Crystals that contain nitrogen: maximum zone-centre phonon frequency without LO shift and band gap

Each row of the table is one of 15 crystals that contain nitrogen. The columns give the maximum zone-centre phonon frequency without LO shift and band gap. These are results of r2SCAN calculations in VASP.

| crystal | structure | max. phonon at Γ, no LO shift (cm⁻¹) | band gap (eV) |
|---|---|---|---|
| Ga4N | Pm-3m | 248.03 | 0.000 |
| Ga2PN | P4/mmm | 393.03 | 0.000 |
| Au3N | ReO3 type | 445.54 | 0.431 |
| Al4Sb3N | P-43m | 475.42 | 0.000 |
| YSc2InN4 | I4/mmm | 541.48 | 1.038 |
| GaIn5As2N4 | P31m | 583.75 | 0.000 |
| Y3In2N5 | Immm | 587.34 | 1.276 |
| TaWN2 | Pmm2 | 603.50 | 0.000 |
| ZrMoN2 | P-6m2 | 604.50 | 0.000 |
| TiTaCN | P4/mmm | 610.91 | 0.000 |
| CoN | zinc blende | 647.95 | 0.000 |
| Al4PN3 | Amm2 | 675.60 | 0.000 |
| Sc5GaN6 | P4/mmm | 732.68 | 0.488 |
| Zr2N2O | I4/mmm | 759.88 | 2.038 |
| CaN2 | I4/mmm | 1586.67 | 0.000 |

The highest maximum zone-centre phonon frequency without LO shift in the table belongs to CaN2, at 1586.67 cm⁻¹. The lowest belongs to Ga4N, at 248.03 cm⁻¹. There is no clear link between the maximum zone-centre phonon frequency without LO shift and the band gap in this set. A similar maximum zone-centre phonon frequency without LO shift does not mean a similar band gap. GaIn5As2N4 and Y3In2N5 show this. Their maximum zone-centre phonon frequencies without LO shift are 583.75 cm⁻¹ and 587.34 cm⁻¹, their band gaps 0.000 eV and 1.276 eV.